Point defects in crystals that contain nitrogen: maximum gap near the Fermi level, outward shift of the neighbours, maximum atomic spin moment and maximum shift of a host atom

For 8 point defects in crystals that contain nitrogen, the maximum gap near the Fermi level, outward shift of the neighbours, maximum atomic spin moment and maximum shift of a host atom were calculated with PBEsol using VASP. The results are collected in the following table.

```
crystal   crystal structure                                                                defect  max. gap near the Fermi level (eV)  mean outward shift of neighbours (Å)  max. spin moment of an atom (μB)  max. shift of a host atom (Å)
Si5GeN8                 I-4                            Si vacancy (site 1 of 2), cell of 27 atoms                                 3.0                                 0.109                              0.48                          0.187
YAl2InN4              P-42m                                           Y vacancy, cell of 31 atoms                                 0.7                                 0.072                              0.43                          0.146
BN                   Cmc2_1  B vacancy, +1% biaxial strain in the (11-20) plane, cell of 31 atoms                                 4.4                                 0.150                              0.42                          0.160
AlN             zinc blende                                          Al vacancy, cell of 31 atoms                                 2.4                                 0.205                              0.42                          0.205
Ga2InN3               I-4m2                                          In vacancy, cell of 29 atoms                                 0.4                                 0.084                              0.41                          0.109
Li2SnN2               P-3m1                                          Sn vacancy, cell of 44 atoms                                 1.5                                 0.154                              0.34                          0.258
MgSiN2                I-42d                                   Mg-on-Si antisite, cell of 32 atoms                                 3.2                                 0.255                              0.23                          0.265
AlBN2                    Pm                                           B vacancy, cell of 31 atoms                                 1.6                                 0.362                              0.21                          1.130
```

Crystals with a larger outward shift of the neighbours tend to have a smaller maximum atomic spin moment. Comparing the B vacancy in BN with the In vacancy in Ga2InN3 gives a counterexample. The outward shift of the neighbours is larger for the B vacancy in BN (0.150 Å against 0.084 Å), while the maximum atomic spin moment is larger (0.42 μB against 0.41 μB). The largest maximum atomic spin moment in the table belongs to the Si vacancy in Si5GeN8, at 0.48 μB. The smallest belongs to the B vacancy in AlBN2, at 0.21 μB.